**Point defects in crystals that contain gallium: maximum atomic spin moment and maximum gap near the Fermi level**

The following table collects maximum atomic spin moment and maximum gap near the Fermi level for 8 point defects in crystals that contain gallium. These are calculated values, obtained with LDA using SIESTA. Before these calculations, the structures had been relaxed with another method, PBEsol.

```
crystal     crystal structure                                      defect  max. spin moment of an atom (μB)  max. gap near the Fermi level (eV)
InGaZnO4                  R3m                  Li-doped, cell of 28 atoms                              0.16                                1.54
ScAlGaInO6                 R3                  Pb-doped, cell of 40 atoms                              0.21                                1.62
Al3GaO6                    R3                  Pb-doped, cell of 40 atoms                              0.25                                2.12
GaSe                        –  Ga-on-Se antisite, sheet, cell of 32 atoms                              0.31                                0.91
ZnGa2O4                spinel                Zn vacancy, cell of 27 atoms                              0.41                                2.48
GaInN2                   P3m1            N interstitial, cell of 37 atoms                              0.42                                0.48
Ga2CdO4                spinel                Cd vacancy, cell of 27 atoms                              0.43                                1.59
BaCaGa4O8                Imm2                Ga vacancy, cell of 27 atoms                              0.62                                2.78
```

For these crystals the maximum atomic spin moment does not follow the maximum gap near the Fermi level in any clear way.